Sheets that contain platinum: band gap and mean nearest-neighbour distance

Listed below are the band gap and mean nearest-neighbour distance of 13 sheets that contain platinum. All values were calculated with r2SCAN using VASP 6.6.1.

```
crystal        band gap (eV)  mean nearest-neighbour distance (Å)
HfPt2S6                  1.8                                 2.42
Pt2SnS6                  1.7                                 2.41
PdPtSe2S2                1.5                                 2.28
Pt2SnSe6                 1.3                                 2.53
ZrPt3SeS7                1.2                                 2.41
Zr2Pt2SeS7               1.2                                 2.44
Pt2Te2SeS                1.1                                 2.54
Pt2SnTe6                 0.5                                 2.72
TiPt2Te2Se4              0.5                                 2.55
ZrTiPt2Te4Se4            0.4                                 2.58
PtMoSe4                  0.0                                 2.53
PtTe                     0.0                                 2.60
NbPtTe2Se2               0.0                                 2.60
```

The mean nearest-neighbour distance of Pt2Te2SeS (2.54 Å) is close to that of PtMoSe4 (2.53 Å), while the band gap differs markedly: 1.1 eV against 0.0 eV. A tendency is seen for the band gap to be smaller in crystals whose mean nearest-neighbour distance is larger. Pt2SnTe6 does not follow this tendency. Compared with PtMoSe4, it has the larger mean nearest-neighbour distance (2.72 Å against 2.53 Å), but the larger band gap (0.5 eV against 0.0 eV).